I calculated the formation energies of 13 crystals of space group P4/mmm that contain copper with RPA@r2SCAN. The program used was VASP. The results are collected in the table. The structures used here come from an earlier relaxation with r2SCAN. The mean atomic mass follows from the formula alone. No calculation was needed for it.

| crystal | mean atomic mass (u) | formation energy (eV/atom) |
|---|---|---|
| ZnCuO2 | 40 | -1.0811 |
| Al2CuRu | 55 | -0.5215 |
| AlCuRh2 | 74 | -0.5210 |
| Al4CuIr | 61 | -0.4398 |
| AlNi2Cu | 52 | -0.3531 |
| TaAl2Cu | 75 | -0.2649 |
| Ti3Co2Cu | 54 | -0.2247 |
| AlCu3 | 54 | -0.1706 |
| NbAlCu2 | 62 | -0.1206 |
| TaAlCu2 | 84 | -0.0939 |
| TaCo2Cu | 91 | -0.0574 |
| Nb3Co2Cu | 77 | 0.0364 |
| CuW | 124 | 0.4081 |

The mean atomic mass and the formation energy seem to rise together. There may be exceptions to this. The trend does not hold for AlCuRh2 and AlCu3. AlCuRh2 has a mean atomic mass of 74 u, while AlCu3 has 54 u. However, AlCuRh2 has a formation energy of -0.5210 eV/atom, which is lower than the -0.1706 eV/atom of AlCu3.

Another case is Al2CuRu compared with AlNi2Cu. Here Al2CuRu has 55 u for the mean atomic mass and AlNi2Cu has 52 u. For the formation energy, the value of Al2CuRu is -0.5215 eV/atom and that of AlNi2Cu is -0.3531 eV/atom. This means that Al2CuRu has the higher mean atomic mass but a lower formation energy. The formation energy ranges from -1.0811 eV/atom for ZnCuO2 to 0.4081 eV/atom for CuW.